Crystals of space group P6_3/mmc: calculated minimum optical phonon frequency, longitudinal speed of sound and shear modulus

Below are minimum optical phonon frequency, longitudinal speed of sound and shear modulus of 11 crystals of space group P6_3/mmc. They come from PET-OMAD-S calculations run in UPET.

| crystal | min. optical phonon at Γ (cm⁻¹) | longitudinal speed of sound (km/s) | shear modulus (GPa) |
|---|---|---|---|
| LiNbO2 | 69 | 7.120 | 106.3 |
| HfBeSi | 134 | 5.982 | 123.2 |
| CaGa2P2 | 59 | 5.716 | 45.8 |
| SiGe3C2 | -50 | 5.489 | 58.0 |
| Na3P | 86 | 4.960 | 14.6 |
| InAuO2 | 41 | 4.345 | 38.9 |
| BaLiAs | 62 | 3.937 | 25.9 |
| Ag3Pt | 73 | 3.921 | 47.6 |
| KZnSb | 38 | 3.611 | 19.7 |
| GaSn2N | 23 | 3.508 | 20.5 |
| KHgAs | 31 | 2.966 | 17.4 |

- HfBeSi has the highest shear modulus in the table, at 123.2 GPa. Na3P has the lowest, at 14.6 GPa.
- The shear modulus and the longitudinal speed of sound tend to rise together.
- The tendency does not hold for Ag3Pt and Na3P. Ag3Pt has a higher shear modulus (47.6 GPa vs. 14.6 GPa). Its longitudinal speed of sound is nonetheless lower (3.921 km/s vs. 4.960 km/s).

Negative frequencies in the phonon table stand for imaginary frequencies. An imaginary frequency means the structure is not stable in this form.